# Table of band gap and effective hole mass for crystals that contain niobium

For 7 crystals that contain niobium, the band gap and effective hole mass were calculated with WC, using GPAW 26.7.0, and are collected in the table. Structural relaxation had been carried out separately, with PBE, prior to these calculations. The mean atomic mass is not a calculated result. It follows directly from the chemical formula.

```
crystal,band gap (eV),mean atomic mass (u),hole mass (mₑ)
Li2NbSbO6 (R-3),2.63,32.45,2.12
Li2NbAsO6 (R-3),2.36,27.77,2.18
NbTl3Se4 (I-43m),2.06,127.74,0.71
TaNbTl6Se4S4 (Cmm2),1.86,121.52,0.62
LaNbO4 (P-4m2),1.33,49.30,6.16
NbAlC2 (P6_3mc),0.48,35.98,0.72
NbInC2 (P6_3mc),0.43,57.94,0.70
```

Where the effective hole mass is larger, the mean atomic mass is usually lower. An exception is seen for LaNbO4 and Li2NbSbO6: LaNbO4 has the larger effective hole mass of the two (6.16 mₑ against 2.12 mₑ), yet its mean atomic mass is higher (49.30 u against 32.45 u). The 3 crystals that contain oxygen have a mean effective hole mass of 3.49 mₑ, against 0.69 mₑ for the remaining crystals. Calculations with WC usually give band gaps smaller than measured ones.